Maximum gap near the Fermi level and substitution energy of point defects in crystals that contain sodium: calculated values

The maximum gap near the Fermi level and substitution energy of 8 point defects in crystals that contain sodium are given below. These values come from calculations with PBEsol in VASP 6.6.1.

```
crystal   crystal structure                      defect  max. gap near the Fermi level (eV)  substitution energy (eV)
Na6S5O                   P3  Sr-doped, cell of 36 atoms                                 0.3                     -1.90
PaNa3F8              I4/mmm  Sr-doped, cell of 24 atoms                                 5.1                     -1.82
NaNO2                  Imm2  Se-doped, cell of 32 atoms                                 1.0                     -0.20
NaF               rock salt  Li-doped, cell of 32 atoms                                 6.2                     -0.18
Na3AsSe3              P2_13   P-doped, cell of 28 atoms                                 1.8                      0.09
Na3AuS2                R-3c  Ni-doped, cell of 24 atoms                                 1.6                      1.07
NaInSe2                R-3m  Si-doped, cell of 28 atoms                                 0.8                      1.27
Na3VO4                I-42m  Mo-doped, cell of 32 atoms                                 3.3                      2.87
```

Of all the crystals, Li-doped NaF has the largest maximum gap near the Fermi level, with 6.2 eV. At the other end stands Sr-doped Na6S5O, with 0.3 eV. We look for a trend between the maximum gap near the Fermi level and the substitution energy. This table shows none. The defects are neutral. Their energies are for atoms exchanged with the pure elements.